Poisson's ratio and Young's modulus of crystals of space group Pmm2 that contain oxygen

Here we have 6 crystals of space group Pmm2 that contain oxygen, and for each one the Poisson's ratio and Young's modulus were calculated with SevenNet-0, using SevenNet.

| crystal | Poisson's ratio | Young's modulus (GPa) |
|---|---|---|
| BaSrHfTiO6 | 0.25 | 203.5 |
| BaSrTiPbO6 | 0.26 | 129.5 |
| BaSrZr2O6 | 0.28 | 191.1 |
| BaHf2PbO6 | 0.28 | 194.1 |
| TiSnPb2O6 | 0.29 | 78.6 |
| Hf3NbO8 | 0.37 | 121.8 |

Hf3NbO8 comes out with the highest Poisson's ratio in the table, 0.37, while BaSrHfTiO6 has the lowest, 0.25. If you sort by Young's modulus, the Poisson's ratios tend to drop as you go, so a higher Young's modulus mostly goes with a lower Poisson's ratio. The tendency does not hold for every pair. BaHf2PbO6 has the higher Young's modulus (194.1 GPa against 129.5 GPa for BaSrTiPbO6), yet its Poisson's ratio of 0.28 is higher than that of BaSrTiPbO6, at 0.26.